# A table of Debye temperature, density and shear modulus for crystals of three elements

The table lists the calculated Debye temperature, density and shear modulus of 14 crystals of three elements, obtained at the r2SCAN+D3(BJ) level with GPAW.

```json
[
  {"crystal": "LiZnP", "structure": "half-Heusler", "elastic Debye temperature (K)": 529, "density (g/cm³)": 3.78, "shear modulus (GPa)": 60},
  {"crystal": "AlBAs2", "structure": "R3m", "elastic Debye temperature (K)": 490, "density (g/cm³)": 4.31, "shear modulus (GPa)": 66},
  {"crystal": "AlGa2As3", "structure": "I-4m2", "elastic Debye temperature (K)": 365, "density (g/cm³)": 4.79, "shear modulus (GPa)": 47},
  {"crystal": "Zn2SeS", "structure": "P-4m2", "elastic Debye temperature (K)": 319, "density (g/cm³)": 4.86, "shear modulus (GPa)": 34},
  {"crystal": "Zn4TeS3", "structure": "Amm2", "elastic Debye temperature (K)": 316, "density (g/cm³)": 4.76, "shear modulus (GPa)": 33},
  {"crystal": "LiMg2Hg", "structure": "Heusler", "elastic Debye temperature (K)": 307, "density (g/cm³)": 5.70, "shear modulus (GPa)": 35},
  {"crystal": "NaSnP", "structure": "P6_3mc", "elastic Debye temperature (K)": 282, "density (g/cm³)": 3.84, "shear modulus (GPa)": 24},
  {"crystal": "AlIn3As4", "structure": "Pmm2", "elastic Debye temperature (K)": 278, "density (g/cm³)": 5.26, "shear modulus (GPa)": 33},
  {"crystal": "CdZnS2", "structure": "P-4m2", "elastic Debye temperature (K)": 273, "density (g/cm³)": 4.59, "shear modulus (GPa)": 24},
  {"crystal": "Zn4TeSe3", "structure": "Amm2", "elastic Debye temperature (K)": 268, "density (g/cm³)": 5.52, "shear modulus (GPa)": 29},
  {"crystal": "ZnCdTe2", "structure": "P3m1", "elastic Debye temperature (K)": 188, "density (g/cm³)": 5.80, "shear modulus (GPa)": 18},
  {"crystal": "CsPbCl3", "structure": "cubic perovskite", "elastic Debye temperature (K)": 164, "density (g/cm³)": 4.15, "shear modulus (GPa)": 11},
  {"crystal": "CsPbBr3", "structure": "cubic perovskite", "elastic Debye temperature (K)": 138, "density (g/cm³)": 4.70, "shear modulus (GPa)": 10},
  {"crystal": "CsPbI3", "structure": "cubic perovskite", "elastic Debye temperature (K)": 119, "density (g/cm³)": 4.82, "shear modulus (GPa)": 8}
]
```

Where the Debye temperature was higher, the shear modulus was usually higher too. One exception was NaSnP compared with Zn4TeSe3. Its Debye temperature was higher, at 282 K versus 268 K, but its shear modulus, at 24 GPa, was lower than the 29 GPa of Zn4TeSe3. At one end of the range was AlBAs2, with a shear modulus of 66 GPa. At the other was CsPbI3, with 8 GPa.